### Crystals that contain rhenium: densities of states near the Fermi level

We calculated densities of states near the Fermi level for 9 crystals that contain rhenium with PBE, running FLEUR. The values follow. All calculations use structures relaxed with PBE+D3(BJ). Mean atomic masses come from the formulas, not from the calculations.

```
crystal,structure,mean atomic mass (u),DOS within 0.2 eV of the Fermi level (states/eV per atom)
ReMoSe2S2,P-6m2,84.04,0.385
ReMoTe2S2,P3m1,100.25,0.428
ReMoSe2S2,P3m1,84.04,0.471
VReTe2S2,P-6m2,92.75,0.523
TaReTe2S2,P-6m2,114.41,0.580
ReSeS,P-3m1,99.08,0.631
ReSeS,P6_3mc,99.08,0.719
ReTeS,P-6m2,115.29,0.879
ReTeSe,P-6m2,130.93,0.927
```

A higher density of states near the Fermi level tends to go with a higher mean atomic mass, though not without exceptions. The tendency fails for VReTe2S2 and ReMoTe2S2: density of states near the Fermi level 0.523 states/eV per atom against 0.428 states/eV per atom, mean atomic mass 92.75 u against 100.25 u. The crystal with the higher density of states near the Fermi level, VReTe2S2, has the lower mean atomic mass. Of all entries, ReTeSe has the highest density of states near the Fermi level (0.927 states/eV per atom) and ReMoSe2S2 (P-6m2) the lowest (0.385 states/eV per atom).